Computed values for crystals that contain sulfur: volume per atom and density

Calculations with PBE in VASP gave the volume per atom and density of 8 crystals that contain sulfur. The table below shows the results. Unlike the other values, the mean atomic mass follows directly from the formula.

| crystal | volume per atom (Å³) | density (g/cm³) | mean atomic mass (u) |
|---|---|---|---|
| Mg2ZnS3 (Cmc2_1) | 22.04 | 2.64 | 35.0 |
| Hf2W2TeS (P-3m1) | 19.56 | 12.51 | 147.4 |
| Mo2S (P6/mmm) | 16.05 | 7.72 | 74.7 |
| ZrGa2S2 (P4mm) | 22.54 | 4.34 | 59.0 |
| AgPdS2 (P4/mmm) | 17.10 | 6.76 | 69.6 |
| SbS (Cmcm) | 23.65 | 5.40 | 76.9 |
| GaSi2S2 (P4/mmm) | 32.05 | 1.97 | 38.0 |
| Ga2SeS3 (C2/m) | 21.19 | 4.11 | 52.4 |

Crystals with a larger volume per atom mostly have a lower density. The tendency does not hold for SbS and Mg2ZnS3. The volume per atom of SbS is larger: 23.65 Å³ against 22.04 Å³. But its density is higher: 5.40 g/cm³ against 2.64 g/cm³. The density of SbS exceeds that of Mg2ZnS3, even though SbS has the larger volume per atom. This follows from the mean atomic mass. For SbS it is 76.9 u, and for Mg2ZnS3 it is 35.0 u. The higher mass more than makes up for the larger volume.

With PBE, volumes are usually a little too large. As a result, densities are a little too low.